Below are mean nearest-neighbour distances for 10 crystals that contain cobalt. These are calculated values, obtained with PET-OMat-S in UPET. The atomic mass column is taken from the formula. It was not calculated.

\begin{tabular}{lrrr}
\hline
crystal & structure & mean nearest-neighbour distance (Å) & mean atomic mass (u) \\
\hline
ZrVCo4Si4 & C2/m & 2.3288 & 49 \\
Fe5Co4Pt & P4/mmm & 2.4763 & 71 \\
Al6CoCuMo & I4mm & 2.4841 & 42 \\
Co6AgIr & P-6m2 & 2.5077 & 82 \\
FeCoPt & Imm2 & 2.5198 & 103 \\
Co2Ni5Pt & I4/mmm & 2.5339 & 76 \\
Co2RhRu & Cmmm & 2.5793 & 80 \\
CoPd3 & P6\_3/mmc & 2.6971 & 95 \\
ScHfCo2 & Heusler & 2.7206 & 85 \\
LaMnCo & Imma & 2.7258 & 84 \\
\hline
\end{tabular}

Of all crystals listed, LaMnCo has the largest mean nearest-neighbour distance (2.7258 Å) and ZrVCo4Si4 the smallest (2.3288 Å). Crystals with a higher mean atomic mass mostly have a larger mean nearest-neighbour distance as well. FeCoPt and LaMnCo go against this tendency. FeCoPt has the higher mean atomic mass of the two (103 u against 84 u). Yet its mean nearest-neighbour distance is smaller: 2.5198 Å against 2.7258 Å.